Calculated density of states near the Fermi level and Fermi velocity of crystals of two elements

We calculate the density of states near the Fermi level and Fermi velocity of 12 crystals of two elements with PBEsol, using FLEUR, and collect the results in the table below. The crystal structures used here are relaxed beforehand with r2SCAN. The column for mean atomic mass comes from the formula alone.

```json
[
  {"crystal": "Au3Pb", "structure": "Fm-3m", "DOS within 0.2 eV of the Fermi level (states/eV per atom)": 0.272, "mean Fermi velocity (×10⁵ m/s)": 10.0, "mean atomic mass (u)": 200},
  {"crystal": "VW", "structure": "CsCl type", "DOS within 0.2 eV of the Fermi level (states/eV per atom)": 0.817, "mean Fermi velocity (×10⁵ m/s)": 5.8, "mean atomic mass (u)": 117},
  {"crystal": "InRh", "structure": "CsCl type", "DOS within 0.2 eV of the Fermi level (states/eV per atom)": 0.568, "mean Fermi velocity (×10⁵ m/s)": 3.8, "mean atomic mass (u)": 109},
  {"crystal": "MgIn3", "structure": "Cu3Au type", "DOS within 0.2 eV of the Fermi level (states/eV per atom)": 0.396, "mean Fermi velocity (×10⁵ m/s)": 12.6, "mean atomic mass (u)": 92},
  {"crystal": "LaZn2", "structure": "P6/mmm", "DOS within 0.2 eV of the Fermi level (states/eV per atom)": 1.101, "mean Fermi velocity (×10⁵ m/s)": 3.1, "mean atomic mass (u)": 90},
  {"crystal": "ZnCu", "structure": "Fd-3m", "DOS within 0.2 eV of the Fermi level (states/eV per atom)": 0.250, "mean Fermi velocity (×10⁵ m/s)": 12.9, "mean atomic mass (u)": 64},
  {"crystal": "MoC", "structure": "WC type", "DOS within 0.2 eV of the Fermi level (states/eV per atom)": 0.215, "mean Fermi velocity (×10⁵ m/s)": 5.6, "mean atomic mass (u)": 54},
  {"crystal": "NbC", "structure": "WC type", "DOS within 0.2 eV of the Fermi level (states/eV per atom)": 0.837, "mean Fermi velocity (×10⁵ m/s)": 3.6, "mean atomic mass (u)": 52},
  {"crystal": "CoP", "structure": "rock salt", "DOS within 0.2 eV of the Fermi level (states/eV per atom)": 0.948, "mean Fermi velocity (×10⁵ m/s)": 4.2, "mean atomic mass (u)": 45},
  {"crystal": "FeO", "structure": "rock salt", "DOS within 0.2 eV of the Fermi level (states/eV per atom)": 0.644, "mean Fermi velocity (×10⁵ m/s)": 3.2, "mean atomic mass (u)": 36},
  {"crystal": "NiB", "structure": "Cmcm", "DOS within 0.2 eV of the Fermi level (states/eV per atom)": 0.288, "mean Fermi velocity (×10⁵ m/s)": 4.7, "mean atomic mass (u)": 35},
  {"crystal": "CaSi", "structure": "Cmcm", "DOS within 0.2 eV of the Fermi level (states/eV per atom)": 0.452, "mean Fermi velocity (×10⁵ m/s)": 3.4, "mean atomic mass (u)": 34}
]
```

For density of states near the Fermi level, the values run between 0.215 states/eV per atom for MoC and 1.101 states/eV per atom for LaZn2. In most cases, a higher density of states near the Fermi level goes together with a lower Fermi velocity. One departure is seen for VW, whose density of states near the Fermi level of 0.817 states/eV per atom is higher than the 0.452 states/eV per atom of CaSi, while its Fermi velocity of 5.8 ×10⁵ m/s is higher than the 3.4 ×10⁵ m/s of CaSi.